### Table of density of states near the Fermi level and change in volume per atom, point defects in crystals that contain nitrogen

Calculated values of density of states near the Fermi level and change in volume per atom follow for 8 point defects in crystals that contain nitrogen. Method: r2SCAN. Program: VASP.

| crystal | crystal structure | defect | DOS within 0.4 eV of the Fermi level (states/eV per atom) | change in volume (%) |
|---|---|---|---|---|
| ScN | rock salt | O-doped, cell of 32 atoms | 0.072 | −0.38 |
| Hf5N4 | R-3m | Zr-doped, cell of 36 atoms | 0.402 | 0.26 |
| Zr3HfN4 | C2/m | 12.5% C | 0.286 | 1.07 |
| MoN | P6_3/mmc | 6.25% Lu | 0.385 | 1.59 |
| TaMoN2 | Pmm2 | 25% O | 0.485 | 1.94 |
| Ti2CN | Cmmm | 6.25% Sn | 0.288 | 2.02 |
| TiMo3CN3 | P3m1 | 25% F | 0.452 | 4.47 |
| NbN | NiAs type | 25% F | 0.518 | 8.15 |

Crystals with a higher density of states near the Fermi level mostly have a larger change in volume per atom as well. Zr-doped Hf5N4 and Ti2CN with 6.25% Sn do not fit. With 0.402 states/eV per atom against 0.288 states/eV per atom, Zr-doped Hf5N4 has the higher density of states near the Fermi level. Its change in volume per atom, 0.26 %, is nonetheless smaller than that of Ti2CN with 6.25% Sn, 2.02 %.